The values of minimum direct gaps shown here for 8 crystals that contain aluminium come from PBE calculations carried out in Quantum ESPRESSO 7.5. The mean atomic mass was worked out from the formula of each crystal, not from the calculations.

```
crystal    structure  mean atomic mass (u)  minimum direct gap (eV)
Al3InAs3P        R3m                  56.4                     0.88
AlGaIn4P6         Pm                  61.8                     0.79
YScAl2N4        Cmmm                  30.5                     0.86
ScAlO3           R3m                  24.0                     4.39
Al3GaO6          R-3                  24.7                     4.73
YSc2AlN4      I4/mmm                  32.7                     0.42
Lu2YAl3O9       Cmmm                  44.3                     3.65
InAlSb2         P3m1                  96.3                     0.18
```

Al3GaO6 has the largest minimum direct gap in the table, at 4.73 eV, while InAlSb2 has the smallest minimum direct gap, at 0.18 eV. There is a general tendency here: where the minimum direct gap is larger, the mean atomic mass is usually lower. This does not hold for Al3InAs3P and YSc2AlN4. The minimum direct gap of Al3InAs3P is larger (0.88 eV against 0.42 eV), but its mean atomic mass of 56.4 u is higher than the 32.7 u of YSc2AlN4. Of the crystals in the table, 3 contain oxygen. Their mean minimum direct gap is 4.26 eV, while that of the others is 0.63 eV.